## Computed density, volume per atom and band gap for crystals of space group Amm2 that contain nitrogen

The table lists the density, volume per atom and band gap of 14 crystals of space group Amm2 that contain nitrogen, calculated with LDA in CP2K. The mean atomic mass is not a result of the calculations. It follows from the formula.

| crystal | density (g/cm³) | mean atomic mass (u) | volume per atom (Å³) | band gap (eV) |
|---|---|---|---|---|
| GaInB2N4 | 6.00 | 32.77 | 9.07 | 2.0 |
| GaB2SbN4 | 5.77 | 33.64 | 9.69 | 0.0 |
| InBN2 | 5.66 | 38.41 | 11.27 | 0.7 |
| GaB5Sb2N4 | 4.74 | 35.28 | 12.37 | 0.0 |
| ScGaB2N4 | 4.55 | 24.04 | 8.77 | 1.9 |
| ZrTi3N4O2 | 3.70 | 32.29 | 14.48 | 0.6 |
| AlB3N4 | 3.51 | 14.43 | 6.83 | 3.2 |
| Sc3AlN4 | 3.40 | 27.23 | 13.31 | 2.2 |
| InB7N8 | 3.21 | 18.91 | 9.78 | 0.2 |
| Al3B3AsN5 | 3.16 | 21.53 | 11.32 | 0.0 |
| Al2GaB3N6 | 3.01 | 20.01 | 11.04 | 1.8 |
| GaB5P2N4 | 2.83 | 20.15 | 11.82 | 0.2 |
| AlB5P3N3 | 2.43 | 18.00 | 12.32 | 0.4 |
| Al2B4P3N3 | 2.42 | 19.35 | 13.28 | 0.4 |

The mean atomic mass follows the density in most cases: a higher density, a higher mean atomic mass. Compare AlB3N4 and GaB5P2N4: density 3.51 g/cm³ and 2.83 g/cm³, mean atomic mass 14.43 u and 20.15 u. Despite the higher density, AlB3N4 has the lower mean atomic mass. Despite heavier atoms, GaB5P2N4 is less dense than AlB3N4. The volume per atom accounts for this: 11.82 Å³ for GaB5P2N4, 6.83 Å³ for AlB3N4. The mean density is 2.56 g/cm³ for the 3 crystals that contain phosphorus and 4.25 g/cm³ for all others. Compared with measurement, LDA band gaps are usually too small.